Below are 13 single layers with their ionisation energy and minimum direct gap. All values were calculated in Quantum ESPRESSO at the WC level. All crystal structures had first been relaxed with PBE.

| crystal | ionisation energy (eV) | minimum direct gap (eV) |
|---|---|---|
| PtSe2 | 5.8 | 1.50 |
| PtSn2S6 | 6.4 | 1.83 |
| SbAsTe2Se | 5.0 | 0.88 |
| ScSbTe2Se | 5.2 | 0.86 |
| PtTe2 | 4.8 | 1.03 |
| Sc4Se3S3 | 6.5 | 1.50 |
| VReS4 | 5.7 | 1.33 |
| PtS2 | 6.3 | 1.84 |
| Bi3SbTe3Se3 | 5.4 | 0.80 |
| Sc4Te3Se3 | 5.5 | 0.66 |
| BiSbS3 | 6.0 | 1.25 |
| BiSbTe2Se | 5.2 | 1.02 |
| Bi3AsTe3Se3 | 5.4 | 0.80 |

Of all entries, PtS2 shows the largest minimum direct gap (1.84 eV) and Sc4Te3Se3 the smallest (0.66 eV). Most crystals with a higher ionisation energy have a larger minimum direct gap too, but the trend is not strict. Against the trend, Sc4Te3Se3 has a minimum direct gap of 0.66 eV, smaller than the 1.03 eV of PtTe2, even though its ionisation energy of 5.5 eV is higher than the 4.8 eV of PtTe2. For the 7 entries that contain tellurium, the mean minimum direct gap comes to 0.86 eV, against 1.54 eV for the others.